Calculated minimum direct gaps for crystals that contain cadmium

We use VASP 6.6.1 with mBJ to calculate the minimum direct gaps of 19 crystals that contain cadmium. The table shows the results. The calculations use crystal structures that we relax beforehand with PBE. Unlike the other columns, the mean atomic mass is not a calculated result but follows from the formula.

```
crystal      structure  minimum direct gap (eV)  mean atomic mass (u)
Mg3Zn4CdTe8         Pm                      2.3                 91.73
Cd5Te3Se2          R3m                      1.3                110.28
Zn5CdO6           P3m1                      1.7                 44.61
HfCd4SnO8         P2/m                      2.7                 62.49
CsRbCd2F6        Fm-3m                      6.3                 55.72
MgCd3S4           P3m1                      2.9                 61.22
CdF2          fluorite                      6.9                 50.14
MgCd5Te3S3          Pm                      1.8                 88.78
ZnCdTe2            R3m                      1.8                108.25
Mg3Zn4CdS8          Pm                      3.7                 43.96
MgZn2Cd2S5         R3m                      3.0                 54.02
ZnCd2Te3            Cm                      1.7                112.17
Zn4CdSe4S         Imm2                      2.6                 72.19
Mg3Zn4CdO8          Pm                      3.0                 35.93
Cd2HgTe3          Imm2                      1.0                134.70
CdS           wurtzite                      2.7                 72.23
CdSnSeS           Pmm2                      1.7                 85.54
ZnAl4CdO8        F-43m                      4.9                 29.55
CdHgTeSe           R3m                      0.5                129.89
```

The minimum direct gap ranges from 0.5 eV for CdHgTeSe up to 6.9 eV for CdF2. Most crystals follow one pattern here: the larger the minimum direct gap, the lower the mean atomic mass. Compared with Zn5CdO6, CdS goes against the trend. It has a larger minimum direct gap, 2.7 eV instead of 1.7 eV, and still its mean atomic mass of 72.23 u is higher than the 44.61 u of Zn5CdO6. If we split the table, the 7 crystals that contain tellurium reach a mean minimum direct gap of 1.5 eV, and the rest reach 3.5 eV.